Computed change in volume per atom and substitution energy of point defects in crystals that contain nitrogen

Values of change in volume per atom and substitution energy were calculated for 9 point defects in crystals that contain nitrogen using PBEsol in VASP 6.6.1 and are tabulated here.

```
crystal  crystal structure                                                               defect  change in volume (%)  substitution energy (eV)
WN                wurtzite                                            B-doped, cell of 36 atoms                  0.68                     1.441
InAlN2               I-42d  Ge-doped, +1.2% biaxial strain in the (001) plane, cell of 32 atoms                 -0.70                     0.794
Ge3N4                Fd-3m                                           In-doped, cell of 28 atoms                  3.40                     2.163
ScInN2                R-3m                                            C-doped, cell of 28 atoms                  0.78                     3.628
Al2PN                 R-3m                                            C-doped, cell of 28 atoms                 -0.05                     0.977
HfTiN                 Cmmm                                           Pb-doped, cell of 24 atoms                  3.42                     4.635
ScAlN2                R-3m                                            C-doped, cell of 28 atoms                  0.94                     4.258
YSc2N3              I4/mmm                                            O-doped, cell of 30 atoms                 -0.35                    -3.181
Hf3C2N                Immm                                           Ta-doped, cell of 30 atoms                 -0.73                     0.980
```

Ranked by substitution energy, the crystals largely follow the same ranking in change in volume per atom, but the match is not exact. The tendency does not hold for Ta-doped Hf3C2N and O-doped YSc2N3. Although Ta-doped Hf3C2N has a higher substitution energy (0.980 eV against -3.181 eV), its change in volume per atom is smaller (-0.73 % against -0.35 %). At 3.42 %, the change in volume per atom of Pb-doped HfTiN is the largest in the set. The change in volume per atom of Ta-doped Hf3C2N, -0.73 %, is the smallest.

Defect energies are given for neutral defects, with atoms exchanged with the pure elements.